# Transverse speed of sound and longitudinal speed of sound of crystals that contain copper, as calculated

For 12 crystals that contain copper we calculated the transverse speed of sound and longitudinal speed of sound with MACE-MPA-0 in MACE, and the table collects the results.

```
crystal             transverse speed of sound (km/s)  longitudinal speed of sound (km/s)
Al8Cu3Ru (C222)                                  3.1                               6.198
MgCu3O4 (Pm-3m)                                  2.7                               6.131
Co2Ni2Cu (R-3m)                                  3.2                               6.007
MgZnCu2O4 (Pm)                                   2.3                               5.714
FeNiCuPd (Pmm2)                                  2.8                               5.336
Al2CuPt (P2/m)                                   2.4                               4.939
TiCoCu2 (Pmmm)                                   2.2                               4.862
NiCu3Ir2 (P-3m1)                                 2.5                               4.788
Li4Cu2GeSb (P-4m2)                               2.8                               4.686
Ba2Cu2O3 (C2/m)                                  1.8                               3.714
CdCu2GeTe4 (P1)                                  1.4                               3.079
In2CuAg (Pmm2)                                   1.0                               2.495
```

Of all the crystals here, Co2Ni2Cu has the highest transverse speed of sound, at 3.2 km/s, and In2CuAg has the lowest, at 1.0 km/s. Roughly speaking, the crystals that have the higher longitudinal speed of sound are also the ones with the higher transverse speed of sound, though there are exceptions.

Not every pair fits. For MgZnCu2O4 the longitudinal speed of sound is 5.714 km/s and for Li4Cu2GeSb it is 4.686 km/s, so MgZnCu2O4 is ahead there. Its transverse speed of sound, however, is lower: 2.3 km/s for MgZnCu2O4, 2.8 km/s for Li4Cu2GeSb. A quick split helps here: the 3 crystals that contain nickel come to 2.8 km/s in mean transverse speed of sound, the others to 2.2 km/s.